Crystals of space group P3m1 that contain fluorine: band gap and lattice parameter a

Here you will find calculated values of the band gap and lattice parameter a for 8 crystals of space group P3m1 that contain fluorine. The calculations were done with PBEsol in GPAW 26.7.0.

| crystal | band gap (eV) | a (Å) |
|---|---|---|
| Hg2AsF | 0.0 | 4.069 |
| CsTlSnF6 | 4.9 | 6.159 |
| CsKSnF6 | 5.5 | 6.122 |
| CsHfTlF6 | 5.8 | 6.229 |
| RbKGeF6 | 6.0 | 5.737 |
| CsRbZrF6 | 7.1 | 6.236 |
| CsKHfF6 | 7.2 | 6.190 |
| CsRbHfF6 | 7.3 | 6.232 |

The largest lattice parameter a in the table belongs to CsRbZrF6, at 6.236 Å. The smallest belongs to Hg2AsF, at 4.069 Å. There is a tendency, with some exceptions, for the lattice parameter a to be larger in crystals where the band gap is larger. Compare RbKGeF6 with CsTlSnF6. Although RbKGeF6 has the larger band gap (6.0 eV, against 4.9 eV for CsTlSnF6), its lattice parameter a of 5.737 Å is smaller than the 6.159 Å of CsTlSnF6. Measured band gaps are usually larger than those calculated with PBEsol.